# Mean nearest-neighbour distance and maximum zone-centre phonon frequency without LO shift for a set of crystals of space group P4/m

So far, 9 crystals of space group P4/m have been calculated with PET-MAD-S 1.6 in UPET 0.3.1, and their mean nearest-neighbour distance and maximum zone-centre phonon frequency without LO shift are listed in the table. The mean atomic mass is not a calculated result but follows from the formula.

```
crystal    mean nearest-neighbour distance (Å)  mean atomic mass (u)  max. phonon at Γ, no LO shift (cm⁻¹)
KNa2SbCl6                               2.7685                 41.95                                   356
Ta2Ga3                                  2.6357                114.21                                   238
MgTi11Si8                               2.5007                 38.78                                   445
LuYAl4C4                                2.0807                 41.98                                  1066
Li2WPbO6                                2.0183                 50.09                                   883
Li2TiWO6                                1.9852                 34.16                                   887
Li2WGeO6                                1.9728                 36.63                                   887
LuYP4C4                                 1.9079                 43.58                                  1226
MoTe3O12                                1.9012                 41.92                                   954
```

As a rule, a higher maximum zone-centre phonon frequency without LO shift goes along with a smaller mean nearest-neighbour distance in this table. For LuYAl4C4 and Li2WGeO6, things go the other way: LuYAl4C4 leads in maximum zone-centre phonon frequency without LO shift with 1066 cm⁻¹ against 887 cm⁻¹, but its mean nearest-neighbour distance is larger, at 2.0807 Å compared with 1.9728 Å. For maximum zone-centre phonon frequency without LO shift, the range runs from 238 cm⁻¹ for Ta2Ga3 up to 1226 cm⁻¹ for LuYP4C4.